Films that contain platinum: work function and surface energy

Computed with r2SCAN (unnamed code): work function and surface energy for 7 films that contain platinum.

| crystal | crystal structure | film | work function (eV) | surface energy (J/m²) |
|---|---|---|---|---|
| Y2ZnPt(110) | P4/mmm | 7.5 Å | 3.43 | 1.18 |
| Mg2Pt(101) | I4/mcm | 10.5 Å | 3.84 | 1.23 |
| Hf2CuPt(110) | P4/mmm | 9.4 Å | 4.09 | 1.73 |
| Cu4Pt(001) | Immm | 19.5 Å | 4.42 | 1.95 |
| Al2Pt(311) | antifluorite | 7.1 Å | 4.51 | 1.85 |
| PtSi(001) | Pnma | 12.0 Å | 4.83 | 1.61 |
| AlCu3Pt4(100) | I4/mmm | 7.9 Å | 5.03 | 2.00 |

- A higher surface energy usually goes with a larger work function.
- Cu4Pt(001) and PtSi(001) go against this: Cu4Pt(001) has the higher surface energy (1.95 J/m² vs 1.61 J/m²), yet its work function is smaller (4.42 eV vs 4.83 eV).
- The work function ranges from 3.43 eV for Y2ZnPt(110) to 5.03 eV for AlCu3Pt4(100).